All entries are calculated values: the density and maximum zone-centre phonon frequency without LO shift of 11 crystals that contain nickel, computed with PET-OMat-S using UPET.

```
crystal        structure  density (g/cm³)  max. phonon at Γ, no LO shift (cm⁻¹)
Fe5NiTe6           P-3m1              8.4                                 213.1
Fe3CoNi7Pd          Pmm2              9.0                                 274.5
Ni2Cu3              Immm              9.1                                 257.2
Co2NiPt4Ir        P4/mmm             17.0                                 186.4
Mn2Al4NiAg          Pmmm              5.8                                 372.6
LuNiSb      half-Heusler              9.6                                 187.1
Al2Ni2CuPt          P4mm              9.4                                 334.2
FeNiSi4             R-3m              4.8                                 351.0
Hf4Ni7Ge6          Im-3m             10.5                                 256.6
NiSi2             P4/mmm              4.8                                 478.7
AlCoNi2              R3m              7.3                                 357.3
```

No crystal in the table exceeds the maximum zone-centre phonon frequency without LO shift of NiSi2 (478.7 cm⁻¹), and none falls below that of Co2NiPt4Ir (186.4 cm⁻¹). Density and maximum zone-centre phonon frequency without LO shift are negatively correlated in this set: crystals whose density is higher mostly have a lower maximum zone-centre phonon frequency without LO shift. Compared with Fe5NiTe6, Al2Ni2CuPt combines a higher density (9.4 g/cm³ versus 8.4 g/cm³) with a higher maximum zone-centre phonon frequency without LO shift (334.2 cm⁻¹ versus 213.1 cm⁻¹), contrary to the tendency stated above. Averaged over the 3 crystals that contain aluminium, the maximum zone-centre phonon frequency without LO shift is 354.7 cm⁻¹. For the remaining crystals the mean is 275.6 cm⁻¹.

These calculations say nothing about whether all of the crystals can be made, and some exist only on paper.